Crystals of space group P-62m that contain silicon: density of states near the Fermi level and lattice parameter a

The table lists 8 crystals of space group P-62m that contain silicon with their density of states near the Fermi level and lattice parameter a. Every value comes from my rev-vdW-DF2 calculations in CP2K 2026.2.

| crystal | DOS within 0.2 eV of the Fermi level (states/eV per atom) | a (Å) |
|---|---|---|
| TiNbSi | 0.87 | 6.818 |
| ScAgSi | 0.20 | 6.794 |
| ZrTiSi | 0.71 | 7.018 |
| TiTaSi | 0.89 | 6.795 |
| HfTiSi | 0.56 | 6.975 |
| YAgSi | 0.16 | 7.057 |
| LuAgSi | 0.15 | 6.910 |
| Pd2Si | 0.23 | 6.541 |

The spread in lattice parameter a is set by YAgSi, at 7.057 Å, and Pd2Si, at 6.541 Å. As far as I can tell, knowing the density of states near the Fermi level of a crystal in this set tells you little about its lattice parameter a.